Exercise: surface energy and work function of films that contain cobalt

Each row of the table is one of 10 films that contain cobalt. The columns give surface energy and work function, calculated with PBEsol and the program Quantum ESPRESSO.

```
crystal,crystal structure,film,surface energy (J/m²),work function (eV)
CoP(001),Pnma,5.5 Å,1.927,5.269
BeCo2Si(110),Heusler,5.6 Å,2.683,5.147
CoNi2Si6(11-20),P-3m1,7.5 Å,1.609,4.943
CoRu3(001),C2/m,9.1 Å,3.300,4.915
CoNiSe4(110),P2/m,8.7 Å,0.528,4.864
CoPtSi2(010),Pmc2_1,5.9 Å,2.384,4.801
Co5Si3Ge2(100),C2/m,12.0 Å,0.582,4.738
Ta2CoMo(110),Heusler,8.8 Å,2.748,4.713
MnFeCo2(110),P4mm,5.1 Å,2.992,4.684
Al2Co(001),I4/mmm,16.6 Å,1.824,3.061
```

Does the surface energy follow the work function? For these crystals, no clear pattern emerges. Look at the column for the surface energy. Its largest entry, 3.300 J/m², is that of CoRu3(001). Its smallest entry, 0.528 J/m², is that of CoNiSe4(110). The work function hardly separates CoNi2Si6(11-20) from CoRu3(001): 4.943 eV against 4.915 eV. The surface energy separates them clearly: 1.609 J/m² against 3.300 J/m².